# Densities of states near the Fermi level computed for a set of crystals of three elements

Using PBE in GPAW 26.7.0, we computed the densities of states near the Fermi level of 15 crystals of three elements. The table summarizes these results. The geometries come from an earlier relaxation with PBEsol. We list the mean atomic mass for reference. It derives from the formula, not from the calculations.

| crystal | structure | DOS within 0.2 eV of the Fermi level (states/eV per atom) | mean atomic mass (u) |
|---|---|---|---|
| SiGe3Sn4 | Pm | 0.02 | 90 |
| Li2CuN | P3m1 | 0.10 | 23 |
| ZrHfC2 | P4/nmm | 0.14 | 73 |
| Al2GaPt2 | P3m1 | 0.17 | 103 |
| HfIn3N4 | Pm-3m | 0.26 | 72 |
| Au6GeSn | Pmm2 | 0.26 | 172 |
| In3NiPd | P3m1 | 0.31 | 102 |
| HfNiSi4 | R-3m | 0.32 | 58 |
| Zr2TiN3 | P-3m1 | 0.34 | 45 |
| CuAu3Sn4 | P-3m1 | 0.35 | 141 |
| NbWC | P3m1 | 0.36 | 96 |
| Al5CoNi | Cm | 0.52 | 36 |
| ZrAlC2 | P4/mmm | 0.60 | 36 |
| Ni5AgSn2 | Amm2 | 0.61 | 80 |
| ZrNb3C2 | Cm | 0.69 | 66 |

The density of states near the Fermi level and the mean atomic mass show no clear relation in this table. The density of states near the Fermi level reaches its maximum of 0.69 states/eV per atom for ZrNb3C2. Its minimum, 0.02 states/eV per atom, belongs to SiGe3Sn4.